C-axis product of resistivity and mean free path and Drude plasma energy across crystals that contain iron

For 10 crystals that contain iron I calculated the c-axis product of resistivity and mean free path and Drude plasma energy with PBEsol, using VASP 6.6.1. The results are in the table below.

\begin{tabular}{lrrr}
\hline
crystal & structure & c-axis product of resistivity and mean free path (×10⁻¹⁶ Ω m²) & Drude plasma energy (eV) \\
\hline
BaFe2P2 & I4/mmm & 27.43 & 3.0 \\
Fe2CoNi & P-6m2 & 8.87 & 5.2 \\
MnFe3 & P4/mmm & 7.70 & 5.2 \\
YFe2Si2 & I4/mmm & 8.07 & 3.9 \\
FeNi & P4/mmm & 7.95 & 6.4 \\
LaFeGe3 & I4mm & 13.54 & 3.2 \\
CaFe2P2 & I4/mmm & 12.82 & 3.6 \\
FeNi & I4\_1/amd & 6.37 & 5.9 \\
FePd & R-3m & 12.56 & 6.4 \\
SrFe2P2 & I4/mmm & 19.32 & 3.3 \\
\hline
\end{tabular}

Where the c-axis product of resistivity and mean free path is larger, the Drude plasma energy is usually lower. FePd does not fit the trend. Compared with MnFe3, its c-axis product of resistivity and mean free path is larger (12.56 ×10⁻¹⁶ Ω m² against 7.70 ×10⁻¹⁶ Ω m²), while its Drude plasma energy is higher (6.4 eV against 5.2 eV). CaFe2P2 12.82 ×10⁻¹⁶ Ω m², SrFe2P2 19.32 ×10⁻¹⁶ Ω m², BaFe2P2 27.43 ×10⁻¹⁶ Ω m²: replacing one element by heavier members of its group raises the c-axis product of resistivity and mean free path at every step. With almost equal c-axis products of resistivity and mean free path, 8.07 ×10⁻¹⁶ Ω m² for YFe2Si2 and 7.95 ×10⁻¹⁶ Ω m² for FeNi (P4/mmm), the two still differ clearly in Drude plasma energy: 3.9 eV against 6.4 eV.